# Density of states near the Fermi level and work function computed for films that contain carbon

The table lists density of states near the Fermi level and work function for 10 films that contain carbon, calculated with PBE in VASP.

```
crystal          crystal structure                     film  DOS within 0.2 eV of the Fermi level (states/eV per atom)  work function (eV)
HfC(001)                         –  12 Å, Hf at the surface                                                        0.1               4.151
GePb2C(11-20)                  R3m                    6.2 Å                                                        0.4               3.441
Ti2NbCN2(10-10)              P-3m1                   10.6 Å                                                        0.4               3.821
SiC(10-10)               NiAs type                    7.5 Å                                                        0.4               6.024
MoSiC2(11-20)                  R3m                    7.8 Å                                                        0.5               4.569
TaNbTeC(100)                  Imm2                    8.0 Å                                                        0.5               4.338
TiWCN(11-20)                  P3m1                    7.3 Å                                                        0.6               4.259
Mo6C5(110)                    C2/m                   13.3 Å                                                        0.6               3.941
ScVC2(10-10)                  R-3m                    3.5 Å                                                        0.7               3.112
NbVCN(11-20)                  P3m1                    4.4 Å                                                        0.8               3.879
```

Density of states near the Fermi level and work function show no clear relation in this table.